Poisson's ratio, transverse speed of sound and elastic constant C44 of crystals of three elements

The values below are calculated with PET-OMat-S in UPET and cover the Poisson's ratio, transverse speed of sound and elastic constant C44 of 14 crystals of three elements.

```json
[
  {"crystal": "KPb2Br5", "structure": "I4/mcm", "Poisson's ratio": 0.27, "transverse speed of sound (km/s)": 1.18, "C44 (GPa)": 5},
  {"crystal": "CuAgPt", "structure": "half-Heusler", "Poisson's ratio": 0.42, "transverse speed of sound (km/s)": 1.33, "C44 (GPa)": 22},
  {"crystal": "FeHgSb2", "structure": "P-3m1", "Poisson's ratio": 0.27, "transverse speed of sound (km/s)": 1.60, "C44 (GPa)": 22},
  {"crystal": "SrAg2S2", "structure": "I4_1/amd", "Poisson's ratio": 0.32, "transverse speed of sound (km/s)": 1.76, "C44 (GPa)": 12},
  {"crystal": "Na3BiO4", "structure": "I-42m", "Poisson's ratio": 0.33, "transverse speed of sound (km/s)": 2.00, "C44 (GPa)": 25},
  {"crystal": "BeHgS2", "structure": "R3m", "Poisson's ratio": 0.31, "transverse speed of sound (km/s)": 2.22, "C44 (GPa)": 30},
  {"crystal": "CoCuPt2", "structure": "P-6m2", "Poisson's ratio": 0.32, "transverse speed of sound (km/s)": 2.29, "C44 (GPa)": 63},
  {"crystal": "Ti2VPt", "structure": "Heusler", "Poisson's ratio": 0.35, "transverse speed of sound (km/s)": 2.34, "C44 (GPa)": 49},
  {"crystal": "FeNi2Pt", "structure": "P-3m1", "Poisson's ratio": 0.34, "transverse speed of sound (km/s)": 2.42, "C44 (GPa)": 58},
  {"crystal": "ZrCoSi2", "structure": "P4/mmm", "Poisson's ratio": 0.32, "transverse speed of sound (km/s)": 2.99, "C44 (GPa)": 66},
  {"crystal": "Ti3Ru2Mo", "structure": "P4/mmm", "Poisson's ratio": 0.33, "transverse speed of sound (km/s)": 3.00, "C44 (GPa)": 59},
  {"crystal": "Ta2NbCo9", "structure": "P-3m1", "Poisson's ratio": 0.27, "transverse speed of sound (km/s)": 3.21, "C44 (GPa)": 102},
  {"crystal": "CoNiRu2", "structure": "P3m1", "Poisson's ratio": 0.28, "transverse speed of sound (km/s)": 3.31, "C44 (GPa)": 97},
  {"crystal": "ZrRu3C", "structure": "Pm-3m", "Poisson's ratio": 0.23, "transverse speed of sound (km/s)": 4.06, "C44 (GPa)": 159}
]
```

Crystals with a higher elastic constant C44 tend to have a higher transverse speed of sound as well, although the trend is not strict. Compared with FeNi2Pt, CoCuPt2 has a higher elastic constant C44 (63 GPa against 58 GPa) but a lower transverse speed of sound (2.29 km/s against 2.42 km/s), contrary to the trend. ZrRu3C has the highest transverse speed of sound in the table (4.06 km/s), and KPb2Br5 has the lowest transverse speed of sound (1.18 km/s).